12 gold-doped crystals, each with its change in volume per atom and distance to the site's neighbours. The numbers come from my r2SCAN calculations in the unnamed plane-wave code.

| crystal | crystal structure | defect | change in volume (%) | mean distance to neighbours (Å) |
|---|---|---|---|---|
| Mg2Ge | antifluorite | Au-doped, cell of 24 atoms | -0.84 | 2.7778 |
| AlPd | CsCl type | Au-doped, cell of 32 atoms | 0.71 | 2.6878 |
| AlNi | R-3m | Au-doped, +1.6% biaxial strain in the (0001) plane, cell of 32 atoms | 1.11 | 2.7072 |
| Ti2AlPt2P | R3m | Au-doped, cell of 24 atoms | 1.16 | 2.6326 |
| Ni3C | R-3c | Au-doped, cell of 32 atoms | 2.70 | 2.1267 |
| GaN | zinc blende | Au-doped, cell of 32 atoms | 2.08 | 2.1788 |
| AlPt | P2_13 | Au-doped, cell of 64 atoms | 0.28 | 2.6711 |
| Pb7Se2S5 | P-1 | Au-doped, cell of 28 atoms | -1.38 | 2.9779 |
| Al | I4/mmm | Au-doped, cell of 36 atoms | 0.07 | 2.8340 |
| Cu2ZnSnSe4 | I-42m | Au-doped, cell of 32 atoms | 1.50 | 2.5768 |
| Zn3Cd3TeSe5 | P3m1 | Au-doped, cell of 48 atoms | 0.41 | 2.6107 |
| NbN | WC type | Au-doped, cell of 54 atoms | 0.57 | 2.4298 |

The change in volume per atom is largest for Au-doped Ni3C, with 2.70 %, and smallest for Au-doped Pb7Se2S5, with -1.38 %. The change in volume per atom and the distance to the site's neighbours tend to move in opposite directions here. Compare Au-doped AlNi and Au-doped Zn3Cd3TeSe5. The change in volume per atom of Au-doped AlNi is larger (1.11 % against 0.41 %), but its distance to the site's neighbours, 2.7072 Å, is larger than that of Au-doped Zn3Cd3TeSe5, 2.6107 Å.